The table lists the work function, mean nearest-neighbour distance and surface energy of 11 films that contain antimony. All values were calculated with r2SCAN+rVV10 in the unnamed code.

```
crystal             crystal structure    film  work function (eV)  mean nearest-neighbour distance (Å)  surface energy (J/m²)
ThSb(001)                   rock salt   9.4 Å                 3.3                                3.093                  0.828
Ca3Ag3SbAs2(10-10)              P-62m  12.5 Å                 2.3                                2.785                  1.129
YPtSb(110)               half-Heusler  11.5 Å                 3.7                                2.763                  1.440
BaSrCa2Sb2O(100)                 I4mm  12.0 Å                 3.1                                2.759                  1.084
Sr2Ca2BiSbO(100)                 I4mm  11.9 Å                 3.2                                2.739                  1.105
In2AuSb3(010)                    Imm2  14.0 Å                 4.8                                2.725                  0.541
Rb2SbCl6(111)                   Fm-3m  11.7 Å                 5.2                                2.725                  0.156
Cu3SbTe4(100)                   I-42m  15.1 Å                 5.1                                2.553                  0.627
InCu2Sb(11-20)                  P-6m2   6.3 Å                 4.7                                2.549                  1.085
NiSb2(010)                       Pnnm   6.3 Å                 4.5                                2.494                  1.143
SbO2(001)                        C2/c  11.8 Å                 5.3                                1.961                  1.587
```

In this table, the work function mostly falls as the mean nearest-neighbour distance rises. A few crystals may depart from this. An example against the trend is Rb2SbCl6(111). Its mean nearest-neighbour distance of 2.725 Å exceeds the 2.494 Å of NiSb2(010). Its work function of 5.2 eV is nonetheless larger than that of NiSb2(010), which is 4.5 eV. Of all crystals listed, ThSb(001) has the largest mean nearest-neighbour distance (3.093 Å). SbO2(001) has the smallest mean nearest-neighbour distance (1.961 Å).